## Crystals that contain boron: formation energies

For 9 crystals that contain boron, we calculated the formation energies with PBE+D3(BJ), using GPAW 26.7.0. The results are collected in the table that follows. Only the mean atomic mass does not come from the calculations, since it is determined by the formula.

```
crystal   structure  formation energy (eV/atom)  mean atomic mass (u)
B5Sb3N8        P3m1                       0.148                    33
B5SbP6         Amm2                       0.433                    30
AlB3SbN3       P3m1                      −0.504                    28
AlB3AsN3       P3m1                      −0.742                    22
InB5N6        P-62m                      −0.688                    21
InB5N6         Amm2                      −0.524                    21
AlB3P2N2       P3m1                      −0.208                    19
B6AsN5           Cm                      −0.738                    17
AlB3PN3        P3m1                      −0.793                    17
```

Crystals with a higher mean atomic mass tend to have a higher formation energy as well. One exception is AlB3AsN3. Its mean atomic mass of 22 u is higher than the 19 u of AlB3P2N2, but its formation energy, at −0.742 eV/atom, is lower than that of AlB3P2N2, at −0.208 eV/atom.